## Calculated elastic constant C12 and shear modulus of crystals of three elements

The table below lists the elastic constant C12 and shear modulus of 19 crystals of three elements, all calculated with MACE-MPA-0 in MACE 0.3.16.

| crystal | structure | C12 (GPa) | shear modulus (GPa) |
|---|---|---|---|
| InAuSb2 | P-4m2 | 26.0 | 7.40 |
| LaCrSi | P4/nmm | 27.5 | 16.41 |
| AlCuRh | P3m1 | 90.1 | 55.06 |
| CoRu2W | P-6m2 | 206.7 | 108.07 |
| VGaP | P-62m | 114.1 | 19.25 |
| TaNb3C3 | R3m | 195.5 | 73.88 |
| TaSi3Ge4 | P-4m2 | 34.6 | 23.99 |
| TiMo3N4 | P-3m1 | 270.3 | 180.86 |
| VMoN2 | R-3m | 197.8 | 90.25 |
| Ba3GeS4 | Pm-3m | 18.4 | 24.97 |
| AlGaSe3 | R-3c | 55.7 | 19.15 |
| Nb6CoCu | Pm-3 | 103.2 | 67.85 |
| Zr2V3N5 | R-3m | 167.2 | 104.46 |
| Ga2Ge2O7 | Fd-3m | 71.4 | 45.40 |
| Cs2TeI6 | Fm-3m | 6.0 | 3.52 |
| Ta5W5N12 | P321 | 200.8 | 99.81 |
| Co3AgW2 | R-3m | 186.9 | 94.38 |
| YSc4N5 | I4/m | 79.1 | 147.07 |
| AlNiCu2 | R-3m | 94.0 | 58.08 |

The shear modulus is highest for TiMo3N4, at 180.86 GPa, and lowest for Cs2TeI6, at 3.52 GPa. There is a general tendency in the table for the elastic constant C12 to increase as the shear modulus increases. Not every pair follows the trend. Compare YSc4N5 and TaNb3C3: the shear modulus is 147.07 GPa for YSc4N5 and 73.88 GPa for TaNb3C3, while the elastic constant C12 is 79.1 GPa and 195.5 GPa, so here the elastic constant C12 is lower for the crystal whose shear modulus is higher. Likewise, the elastic constant C12 of AlCuRh, 90.1 GPa, is lower than that of VGaP, 114.1 GPa, even though the shear modulus of AlCuRh is higher (55.06 GPa versus 19.25 GPa). Averaged over the 5 crystals that contain nitrogen, the shear modulus comes to 124.49 GPa, compared with 44.10 GPa for the rest of the table.